Calculated volume per atom and band gap, crystals that contain selenium

I computed volume per atom and band gap for 8 crystals that contain selenium with r2SCAN, using the unnamed code. The results are in the table.

| crystal | structure | volume per atom (Å³) | band gap (eV) |
|---|---|---|---|
| Zn4SeS3 | Amm2 | 20.33 | 2.30 |
| K3NaTeSeO8 | P3m1 | 16.60 | 3.62 |
| GaInSe3 | C2/m | 25.02 | 0.00 |
| Pb4Te3Se | Pm-3m | 33.63 | 0.39 |
| In2Cu2Se3S | C2 | 23.68 | 0.15 |
| Zn5HgSe2S4 | P3m1 | 21.59 | 1.32 |
| BaZrSeO2 | P4/mmm | 19.71 | 2.15 |
| MgCdSe2 | Cm | 27.51 | 2.06 |

The band gap and the volume per atom tend to move in opposite directions here. Pb4Te3Se and GaInSe3 go against this. Pb4Te3Se has the larger band gap (0.39 eV against 0.00 eV), yet its volume per atom is larger: 33.63 Å³ against 25.02 Å³. I see one more departure in MgCdSe2 and In2Cu2Se3S. Although MgCdSe2 has the larger band gap at 2.06 eV (In2Cu2Se3S: 0.15 eV), the volume per atom of MgCdSe2 is larger, at 27.51 Å³ compared with 23.68 Å³ for In2Cu2Se3S. The volume per atom is largest for Pb4Te3Se, with 33.63 Å³, and smallest for K3NaTeSeO8, with 16.60 Å³. These results say nothing about whether each crystal can actually be made, and some have never left paper.